**Computed change in volume per atom and distance to the site's neighbours of point defects in crystals that contain zirconium**

For 8 point defects in crystals that contain zirconium, the change in volume per atom and distance to the site's neighbours given here come from PBE+D3(BJ) calculations run in VASP.

| crystal | crystal structure | defect | change in volume (%) | mean distance to neighbours (Å) |
|---|---|---|---|---|
| ZrHf2Te3Se3 | Cm | 11.1% As | -2.29 | 2.64 |
| ZrSeS | P3m1 | Sb-doped, cell of 27 atoms | -0.42 | 2.96 |
| Zr2SeS3 | P3m1 | 16.7% As | -0.35 | 2.75 |
| ZrSe2 | CdI2 type | Sb-doped, +0.75% biaxial strain in the (0001) plane, cell of 27 atoms | -0.15 | 2.91 |
| ZrSn2S6 | P-3m1 | Hf-doped, cell of 36 atoms | -0.06 | 2.54 |
| ZrTiSe2S2 | P3m1 | Cl-doped, −3% biaxial strain in the (0001) plane, cell of 24 atoms | 0.17 | 2.61 |
| ZrSnS4 | P3m1 | 25% Sb | 4.34 | 3.06 |
| ZrBr3 | P6_3/mcm | 16.7% I | 4.48 | 2.88 |

The table gives no sign of a systematic relation between distance to the site's neighbours and change in volume per atom.